Calculations with PBEsol in VASP gave the minimum direct gap and ionisation energy of 12 films that contain lithium, which are collected in the table below. Relaxation of the crystal structures had been carried out beforehand with PBE.

| crystal | crystal structure | film | minimum direct gap (eV) | ionisation energy (eV) |
|---|---|---|---|---|
| BaLiBi(10-10) | P-62m | 14.5 Å | 0.44 | 2.665 |
| Li3Sb(110) | Fm-3m | 13.9 Å | 1.05 | 3.916 |
| Li3As(11-20) | P6/mmm | 6.8 Å | 0.96 | 3.984 |
| LiP5(100) | Pna2_1 | 10.5 Å | 0.69 | 4.492 |
| Li5I3Cl2(110) | – | 11 Å, Cl at the surface | 2.96 | 4.772 |
| Li6TeO6(10-11) | R-3 | 10.0 Å | 2.72 | 4.994 |
| LiPbIO(010) | C2/m | 10.1 Å | 2.57 | 5.740 |
| NaLiAl2S4(11-20) | P3m1 | 9.6 Å | 2.26 | 5.795 |
| Li4SiGeS6(010) | Cm | 17.7 Å | 2.40 | 5.943 |
| LiSiNO(100) | Pca2_1 | 13.1 Å | 3.68 | 6.014 |
| LiTaO3(11-20) | R3c | 10.4 Å | 3.39 | 6.695 |
| LiCl(11-20) | wurtzite | 13.7 Å | 5.75 | 7.570 |

The minimum direct gap and the ionisation energy generally rose together: a larger minimum direct gap mostly went with a higher ionisation energy. Compared with NaLiAl2S4(11-20), Li5I3Cl2(110) had a larger minimum direct gap, 2.96 eV against 2.26 eV, and yet a lower ionisation energy, 4.772 eV against 5.795 eV, contrary to the tendency.